**Computed minimum direct gap and effective electron mass for crystals that contain chlorine**

The table below lists the minimum direct gap and effective electron mass of 13 crystals that contain chlorine, as calculated with LDA in GPAW. The geometries were not relaxed in the present calculations. They had been relaxed earlier with r2SCAN+D3(BJ). Unlike the other columns, the mean atomic mass was not calculated but derived from the formula.

```json
[
  {"crystal": "HCl (Cmc2_1)", "mean atomic mass (u)": 18.2, "minimum direct gap (eV)": 5.4, "electron mass (mₑ)": 0.440},
  {"crystal": "C8NCl4 (P-1)", "mean atomic mass (u)": 19.4, "minimum direct gap (eV)": 1.1, "electron mass (mₑ)": 4.063},
  {"crystal": "C4S3Cl4 (P-1)", "mean atomic mass (u)": 26.0, "minimum direct gap (eV)": 1.6, "electron mass (mₑ)": 1.998},
  {"crystal": "BeCl2 (Ibam)", "mean atomic mass (u)": 26.6, "minimum direct gap (eV)": 6.4, "electron mass (mₑ)": 0.366},
  {"crystal": "MgZnCl4 (P-4m2)", "mean atomic mass (u)": 38.6, "minimum direct gap (eV)": 3.9, "electron mass (mₑ)": 0.407},
  {"crystal": "BeBrCl (Ima2)", "mean atomic mass (u)": 41.5, "minimum direct gap (eV)": 5.5, "electron mass (mₑ)": 0.324},
  {"crystal": "CdCl2 (R-3m)", "mean atomic mass (u)": 61.1, "minimum direct gap (eV)": 3.4, "electron mass (mₑ)": 0.725},
  {"crystal": "SbSCl (Pnma)", "mean atomic mass (u)": 63.1, "minimum direct gap (eV)": 1.7, "electron mass (mₑ)": 0.706},
  {"crystal": "Cd3Br4Cl2 (P-1)", "mean atomic mass (u)": 80.9, "minimum direct gap (eV)": 2.9, "electron mass (mₑ)": 0.418},
  {"crystal": "TeCl (C2/m)", "mean atomic mass (u)": 81.5, "minimum direct gap (eV)": 0.7, "electron mass (mₑ)": 0.263},
  {"crystal": "Bi2S2ICl (Pmn2_1)", "mean atomic mass (u)": 107.4, "minimum direct gap (eV)": 1.8, "electron mass (mₑ)": 0.392},
  {"crystal": "BiCl (C2/m)", "mean atomic mass (u)": 122.2, "minimum direct gap (eV)": 0.4, "electron mass (mₑ)": 0.151},
  {"crystal": "Bi2Se2ICl (Pmn2_1)", "mean atomic mass (u)": 123.0, "minimum direct gap (eV)": 1.5, "electron mass (mₑ)": 0.306}
]
```

Of the crystals in the table, C8NCl4 has the largest effective electron mass, at 4.063 mₑ, and BiCl the smallest, at 0.151 mₑ. On the whole, mean atomic mass and effective electron mass move in opposite directions across the table, although individual crystals depart from this. SbSCl and BeCl2 form an exception: the higher mean atomic mass belongs to SbSCl (63.1 u, compared with 26.6 u), whereas its effective electron mass (0.706 mₑ) is larger than that of BeCl2 (0.366 mₑ). The tendency is not followed by Cd3Br4Cl2 and BeBrCl either. For Cd3Br4Cl2 the mean atomic mass is 80.9 u and for BeBrCl it is 41.5 u, so that Cd3Br4Cl2 has the higher mean atomic mass. Its effective electron mass, however, is larger: 0.418 mₑ for Cd3Br4Cl2 against 0.324 mₑ for BeBrCl.